## Computed change in volume per atom, maximum gap near the Fermi level and substitution energy of point defects in crystals that contain scandium

The table lists the change in volume per atom, maximum gap near the Fermi level and substitution energy of 14 point defects in crystals that contain scandium, which we calculate with r2SCAN in the unnamed code.

| crystal | crystal structure | defect | change in volume (%) | max. gap near the Fermi level (eV) | substitution energy (eV) |
|---|---|---|---|---|---|
| ScGaSiGeO7 | P1 | B-doped, cell of 44 atoms | −2.508 | 3.434 | 0.497 |
| ScVO4 | I4_1/amd | Se-doped, cell of 36 atoms | 4.317 | 1.992 | 4.976 |
| Sc2GaN3 | Cmc2_1 | Mg-doped, cell of 36 atoms | −0.426 | 1.647 | 3.426 |
| YSc2In2N5 | Imm2 | O-doped, cell of 30 atoms | 0.101 | 1.479 | −2.326 |
| Sc4InN5 | C2/m | C-doped, cell of 30 atoms | 0.824 | 0.815 | 4.150 |
| ScAl2In3N6 | P31m | Sn-doped, cell of 36 atoms | 0.486 | 1.612 | 1.173 |
| ScGa2N3 | P6_3mc | As-doped, cell of 48 atoms | 2.848 | 1.305 | 1.924 |
| Sc2GaIn2N5 | R3m | S-doped, cell of 40 atoms | 2.806 | 1.270 | 1.853 |
| ScGaO3 | Cm | Cd-doped, cell of 30 atoms | 2.177 | 3.236 | 7.882 |
| Sc4C3 | I-43d | Ti-doped, cell of 56 atoms | −0.653 | 0.573 | 0.523 |
| ScTlS2 | P6_3/mmc | Hg-doped, cell of 32 atoms | −0.446 | 1.065 | 1.415 |
| Sc3InN4 | C2/m | Al-doped, cell of 48 atoms | −1.457 | 1.133 | −2.321 |
| Sc3In2N5 | C2/m | Cd-doped, cell of 30 atoms | 0.332 | 2.043 | 1.823 |
| Sc2O3 | C2/m | Pb-doped, cell of 30 atoms | 3.183 | 1.553 | 8.553 |

The change in volume per atom is largest for Se-doped ScVO4, at 4.317 %, and smallest for B-doped ScGaSiGeO7, at −2.508 %. The substitution energy and the change in volume per atom tend to move together: where the substitution energy is higher, the change in volume per atom is usually larger too. A comparison of Mg-doped Sc2GaN3 and Sn-doped ScAl2In3N6 runs against this tendency. Mg-doped Sc2GaN3 has the higher substitution energy of the two (3.426 eV against 1.173 eV), while its change in volume per atom (−0.426 %) is smaller than that of Sn-doped ScAl2In3N6 (0.486 %). Ti-doped Sc4C3 and O-doped YSc2In2N5 also depart from the tendency. Ti-doped Sc4C3 has the higher substitution energy of the two, at 0.523 eV against −2.326 eV, yet its change in volume per atom of −0.653 % is smaller than the 0.101 % of O-doped YSc2In2N5.

We treat all defects as neutral and compute their energies for atoms exchanged with the pure elements.